Volume per atom and density of crystals that contain tin

The volume per atom and density below are computed values. We got them with CHGNet 0.3.0 in the chgnet package, for 13 crystals that contain tin. The mean atomic mass is just the formula, worked out. No calculation needed.

| crystal | volume per atom (Å³) | density (g/cm³) | mean atomic mass (u) |
|---|---|---|---|
| Li2MoSnO6 (R3) | 11.81 | 4.56 | 32 |
| SnSiO4 (I4_1/a) | 10.13 | 5.76 | 35 |
| SnO2 (P4_2/nmc) | 11.86 | 7.03 | 50 |
| Si3Sn (P2/m) | 23.77 | 3.54 | 51 |
| Ba3Ti2SnO9 (P4/mmm) | 13.67 | 6.24 | 51 |
| MgSn2O3 (P3m1) | 17.45 | 4.91 | 52 |
| ZnGeSn2N4 (I-4) | 14.23 | 6.30 | 54 |
| Cu2ZnSnS4 (I-4) | 20.36 | 4.48 | 55 |
| HfSnO4 (Pmn2_1) | 12.66 | 7.89 | 60 |
| Sn2SeS (Pmm2) | 26.56 | 5.45 | 87 |
| Sn5Se3S2 (R-3m) | 26.66 | 5.57 | 89 |
| FeSn2 (I4/mcm) | 19.38 | 8.38 | 98 |
| SnPb3Se4 (Cmmm) | 29.40 | 7.46 | 132 |

For the volume per atom, the two ends are SnPb3Se4 at 29.40 Å³ and SnSiO4 at 10.13 Å³. Now compare the mean atomic mass with the volume per atom. A higher mean atomic mass mostly comes with a larger volume per atom. But look at HfSnO4 and Si3Sn. HfSnO4 has the higher mean atomic mass, 60 u against 51 u. Yet its volume per atom is smaller: 12.66 Å³ against 23.77 Å³. There are 3 crystals here that contain selenium. On average their volume per atom is 27.54 Å³, against 15.53 Å³ for the remaining ones.

Calculations like these do not show if all these crystals can be made. Some of them exist only on paper.